**Computed density of states near the Fermi level, volume per atom and Fermi velocity in crystals of space group P6/mmm**

The following 18 crystals of space group P6/mmm are listed with their density of states near the Fermi level, volume per atom and Fermi velocity, as calculated with LDA in the program GPAW.

| crystal | DOS within 0.2 eV of the Fermi level (states/eV per atom) | volume per atom (Å³) | mean Fermi velocity (×10⁵ m/s) |
|---|---|---|---|
| Zn | 0.308 | 13.764 | 12.35 |
| LiCu2 | 0.272 | 11.755 | 10.03 |
| TaB2 | 0.311 | 8.838 | 9.21 |
| NbB2 | 0.319 | 8.892 | 8.55 |
| Li2Zn | 0.381 | 13.944 | 8.20 |
| WB2 | 0.448 | 8.491 | 7.52 |
| MoB2 | 0.471 | 8.442 | 6.69 |
| YGa2 | 0.436 | 19.645 | 6.05 |
| ScB2 | 0.305 | 9.565 | 6.04 |
| YB2 | 0.334 | 11.516 | 5.90 |
| ScGa2 | 0.374 | 16.608 | 5.67 |
| BaSi2 | 0.556 | 23.774 | 5.67 |
| ScAl2 | 0.383 | 17.446 | 5.39 |
| LaGe2 | 0.701 | 22.683 | 5.39 |
| HfBe2 | 0.547 | 12.517 | 4.75 |
| Ta | 1.013 | 17.510 | 4.52 |
| Mo | 1.276 | 15.270 | 4.32 |
| TaAl2 | 0.611 | 15.567 | 4.26 |

On the whole, the crystals whose density of states near the Fermi level is higher are those whose Fermi velocity is lower. MoB2 and ScGa2 go against this tendency. The density of states near the Fermi level of MoB2 is higher (0.471 states/eV per atom against 0.374 states/eV per atom), while its Fermi velocity is higher: 6.69 ×10⁵ m/s against 5.67 ×10⁵ m/s.